For 8 crystals of space group P4/mmm that contain fluorine, the formation energy and band gap were calculated with PBEsol using VASP, and the results are collected in the following table.

| crystal | formation energy (eV/atom) | band gap (eV) |
|---|---|---|
| Rb5PF2 | -1.35 | 0.00 |
| YH2F | -1.50 | 2.30 |
| ScH2F | -1.42 | 2.00 |
| Nb4TlO5F | -2.23 | 0.00 |
| K2MnCoF6 | -2.34 | 0.00 |
| LaH2F | -1.42 | 1.94 |
| Sr2AsF | -2.14 | 0.00 |
| CaMgF4 | -3.66 | 6.21 |

No clear relation between the formation energy and the band gap is apparent in this table. The band gap is not monotonic along ScH2F 2.00 eV, YH2F 2.30 eV, LaH2F 1.94 eV, even though one element is simply replaced by the next heavier member of its group.